**Calculated minimum direct gap, effective electron mass and effective hole mass for crystals that contain antimony**

Below are minimum direct gap, effective electron mass and effective hole mass of 9 crystals that contain antimony. None of the values is measured. They were computed in VASP 6.6.1 with PBE. Structure relaxation used a different method: PBEsol. The formula determines the mean atomic mass. No calculation was involved.

| crystal | structure | mean atomic mass (u) | minimum direct gap (eV) | electron mass (mₑ) | hole mass (mₑ) |
|---|---|---|---|---|---|
| Sr4Sb2O | I4/mmm | 87.1 | 1.02 | 0.21 | 0.265 |
| BaCaMg4Sb4 | P2/m | 76.2 | 0.82 | 0.29 | 0.235 |
| Al2Ga3Sb3P2 | Imm2 | 69.0 | 0.39 | 0.08 | 0.148 |
| Al4GaSbAs4 | R3m | 59.9 | 0.70 | 0.35 | 0.195 |
| BaTaSbO6 | P312 | 59.6 | 2.77 | 0.57 | 1.893 |
| Al6Sb3As2P | Pm | 59.0 | 0.60 | 0.18 | 0.229 |
| TaSbO5 | Pm | 54.7 | 2.07 | 0.48 | 2.027 |
| Ca4SbPO | I4mm | 47.0 | 1.26 | 0.25 | 0.339 |
| Al6SbAs2P3 | C2 | 43.9 | 1.17 | 0.29 | 0.285 |

The largest effective hole mass belongs to TaSbO5, at 2.027 mₑ. The smallest belongs to Al2Ga3Sb3P2, at 0.148 mₑ. Sorting by minimum direct gap roughly sorts by effective hole mass too. The crystals with a larger minimum direct gap mostly show a larger effective hole mass. Al4GaSbAs4 and Al6Sb3As2P form an exception. Al4GaSbAs4 has a larger minimum direct gap (0.70 eV against 0.60 eV). Its effective hole mass is smaller all the same (0.195 mₑ against 0.229 mₑ). The 4 crystals that contain oxygen have a mean effective hole mass of 1.131 mₑ. The others average 0.218 mₑ.